Computed mean nearest-neighbour distance and density of crystals of space group Pm

The following table gives calculated mean nearest-neighbour distance and density for 18 crystals of space group Pm. The calculations used PBE+D3 as implemented in CP2K. The mean atomic mass is given by the composition alone and requires no calculation of the crystal.

| crystal | mean nearest-neighbour distance (Å) | mean atomic mass (u) | density (g/cm³) |
|---|---|---|---|
| CuAg5Sn2 | 2.8825 | 105.04 | 9.625 |
| AlIn7AsP7 | 2.5203 | 70.15 | 4.535 |
| Zn2Cd2SeS3 | 2.4201 | 66.34 | 4.749 |
| Al2In4SbP5 | 2.4813 | 65.82 | 4.298 |
| Al3InSb2P2 | 2.4939 | 62.65 | 4.009 |
| AlIn5Sb4N2 | 2.4074 | 93.01 | 5.756 |
| AlIn7AsN7 | 2.1387 | 62.73 | 6.292 |
| Ga3InAs3P | 2.4610 | 72.47 | 4.990 |
| Zn2Hg2SeS3 | 2.4201 | 88.39 | 6.269 |
| Bi4Sb4Te3Se3S6 | 2.8216 | 106.75 | 6.299 |
| Al3GaAs2P2 | 2.3980 | 45.31 | 3.434 |
| Sn2Se3S | 2.6988 | 84.40 | 5.411 |
| Bi2Sb2TeSe2S3 | 2.8160 | 104.32 | 6.274 |
| Hg4Te2SeS | 2.6627 | 146.07 | 7.708 |
| AlIn5Sb4AsN | 2.5303 | 98.09 | 5.482 |
| Al4Sb2AsP | 2.4853 | 57.17 | 3.710 |
| Ga2In2AsP3 | 2.4383 | 67.12 | 4.655 |
| AlIn5Sb4As2 | 2.6934 | 103.16 | 5.270 |

The mean nearest-neighbour distance is largest for CuAg5Sn2, with 2.8825 Å, and smallest for AlIn7AsN7, with 2.1387 Å. Crystals with a larger mean nearest-neighbour distance generally have a higher mean atomic mass as well. Take Al3InSb2P2 and AlIn5Sb4N2. The mean nearest-neighbour distance of Al3InSb2P2 is larger, 2.4939 Å against 2.4074 Å, but its mean atomic mass, 62.65 u, is lower than that of AlIn5Sb4N2, 93.01 u. Likewise, Al4Sb2AsP and Zn2Hg2SeS3 do not follow the pattern. With 2.4853 Å, Al4Sb2AsP has the larger mean nearest-neighbour distance of the two, compared with 2.4201 Å for Zn2Hg2SeS3, yet the mean atomic mass of Al4Sb2AsP (57.17 u) is lower than that of Zn2Hg2SeS3 (88.39 u). Although their mean nearest-neighbour distance is almost equal (2.4074 Å for AlIn5Sb4N2, 2.3980 Å for Al3GaAs2P2), the two crystals differ markedly in mean atomic mass, with 93.01 u and 45.31 u.